**Results for point defects in crystals that contain tungsten (maximum shift of a host atom and outward shift of the neighbours)**

What follows are calculated maximum shift of a host atom and outward shift of the neighbours for 12 point defects in crystals that contain tungsten. I did the calculations in SevenNet at the SevenNet-l3i5 level.

| crystal | crystal structure | defect | max. shift of a host atom (Å) | mean outward shift of neighbours (Å) |
|---|---|---|---|---|
| TiAlWC | P-6m2 | W-on-Ti antisite, cell of 32 atoms | 0.027 | 0.00 |
| Al5CuW2 | P4/mmm | Al-on-Cu antisite, cell of 32 atoms | 0.059 | 0.02 |
| W2MoSi6 | C222 | W vacancy, cell of 35 atoms | 0.083 | −0.01 |
| WSeS | – | S vacancy, sheet, cell of 35 atoms | 0.091 | 0.06 |
| HfWN2 | P-6 | W vacancy (site 3 of 3), cell of 35 atoms | 0.129 | 0.10 |
| TaWC2 | Pmm2 | Ta vacancy, cell of 31 atoms | 0.172 | 0.11 |
| Li2ZrWO6 | R3 | Li-on-W antisite, cell of 40 atoms | 0.200 | 0.10 |
| HfWO5 | C2 | O vacancy (next to 2 W), cell of 27 atoms | 0.231 | 0.22 |
| WO3 | P4/nmm | W vacancy, cell of 31 atoms | 0.325 | 0.04 |
| WMoO6 | P4mm | O vacancy (next to 1 Mo), −1.6% biaxial strain in the (001) plane, cell of 31 atoms | 0.618 | 0.62 |
| IrRu2WO8 | Cmmm | O vacancy (next to 1 Ir and 2 Ru), cell of 23 atoms | 0.659 | −0.46 |
| NbWTe4 | – | Te vacancy (next to 1 Nb and 2 W), sheet, cell of 35 atoms | 0.676 | −0.39 |

In this table, outward shift of the neighbours does not follow maximum shift of a host atom in any consistent direction. The 5 crystals that contain oxygen have a mean maximum shift of a host atom of 0.407 Å. For the others it is 0.177 Å. The spread in maximum shift of a host atom is set by the Te vacancy in NbWTe4, at 0.676 Å, and the W-on-Ti antisite in TiAlWC, at 0.027 Å.